This table covers 10 crystals of two elements. Listed are band gaps, calculated at the G0W0@PBE level with ABINIT. Geometries come from an earlier relaxation with r2SCAN. The mean atomic mass column is derived from the formula and was not calculated.

```
crystal               band gap (eV)  mean atomic mass (u)
HgSe (P3_221)                 1.700                 139.8
InCl (CsCl type)              2.142                  75.1
Ca2Si (antifluorite)          1.147                  36.1
CuCl (zinc blende)            1.270                  49.5
RbBr (rock salt)              6.692                  82.7
RuAs2 (Pnnm)                  0.805                  83.6
BP (wurtzite)                 1.751                  20.9
CaBr2 (rutile)                6.619                  66.6
SiGe (zinc blende)            0.986                  50.4
BaH2 (P6_3/mmc)               3.073                  46.4
```

RbBr has the largest band gap, 6.692 eV, and RuAs2 the smallest, 0.805 eV. No clear link between band gap and mean atomic mass appears in these data.